Crystals that contain oxygen: volume per atom, formation energy, density of states near the Fermi level and band gap

7 crystals that contain oxygen, each with its volume per atom, formation energy, density of states near the Fermi level and band gap. The numbers come from my PBE calculations in VASP.

| crystal | volume per atom (Å³) | formation energy (eV/atom) | DOS within 0.2 eV of the Fermi level (states/eV per atom) | band gap (eV) |
|---|---|---|---|---|
| AlRuBi2O6 (Pmm2) | 12.331 | −1.41 | 0.27 | 0.0 |
| TiCuPbO4 (I4mm) | 12.993 | −1.51 | 0.16 | 0.0 |
| Hf2BO (R-3m) | 13.046 | −1.60 | 0.30 | 0.0 |
| Ca2InAuO4 (P4/mmm) | 14.708 | −1.61 | 0.15 | 0.0 |
| BaCaRu2O6 (I-42m) | 12.574 | −1.75 | 0.43 | 0.0 |
| ReWO6 (Fm-3m) | 13.867 | −1.87 | 0.17 | 0.0 |
| LuTiSeO6 (P312) | 11.887 | −2.21 | 0.50 | 0.0 |

Of all entries, Ca2InAuO4 has the largest volume per atom (14.708 Å³) and LuTiSeO6 the smallest (11.887 Å³). Crystals with a larger volume per atom mostly have a lower density of states near the Fermi level. Hf2BO and AlRuBi2O6 go against this. Hf2BO has the larger volume per atom (13.046 Å³ against 12.331 Å³), yet its density of states near the Fermi level is higher: 0.30 states/eV per atom against 0.27 states/eV per atom. These results say nothing about whether each crystal can actually be made, and some have never left paper.